### Table of density, Young's modulus, mean nearest-neighbour distance and transverse speed of sound for crystals that contain cadmium

This table holds calculated density, Young's modulus, mean nearest-neighbour distance and transverse speed of sound for 13 crystals that contain cadmium. The method is SevenNet-l3i5+D3(BJ), the program SevenNet.

| crystal | structure | density (g/cm³) | Young's modulus (GPa) | mean nearest-neighbour distance (Å) | transverse speed of sound (km/s) |
|---|---|---|---|---|---|
| Mg4CdO5 | Immm | 4.70 | 223.9 | 2.102 | 4.4 |
| Mg2CdO3 | P2_1/m | 5.42 | 197.7 | 2.134 | 3.8 |
| ZnCdC2O6 | R32 | 4.65 | 102.4 | 1.480 | 2.9 |
| In2Cd3SnO8 | Cm | 6.63 | 69.7 | 2.121 | 1.9 |
| Cs2CdS2O6 | R-3m | 4.50 | 41.8 | 1.911 | 1.9 |
| Mg3Cd3Se5S | P3m1 | 4.32 | 39.2 | 2.566 | 1.8 |
| MgCd4O5 | R3m | 5.82 | 53.6 | 2.143 | 1.8 |
| Mg3Zn2CdTe6 | Cm | 4.71 | 34.6 | 2.716 | 1.6 |
| CdPdO3 | Cc | 6.52 | 48.4 | 2.001 | 1.6 |
| Be3Cd3Se5S | P3m1 | 5.03 | 36.0 | 2.326 | 1.6 |
| Zn3Cd2Te5 | R3m | 5.71 | 39.2 | 2.688 | 1.6 |
| MgZn2Cd3Te6 | P3m1 | 5.38 | 33.2 | 2.742 | 1.5 |
| Zn3CdHg2Se6 | Cm | 6.32 | 37.6 | 2.522 | 1.5 |

The transverse speed of sound mostly rises with the Young's modulus: a higher Young's modulus tends to mean a higher transverse speed of sound. One exception is CdPdO3. Its Young's modulus is higher than that of Mg3Cd3Se5S, 48.4 GPa against 39.2 GPa, but its transverse speed of sound is lower, 1.6 km/s against 1.8 km/s. The highest Young's modulus in the table belongs to Mg4CdO5, 223.9 GPa, the lowest to MgZn2Cd3Te6, 33.2 GPa.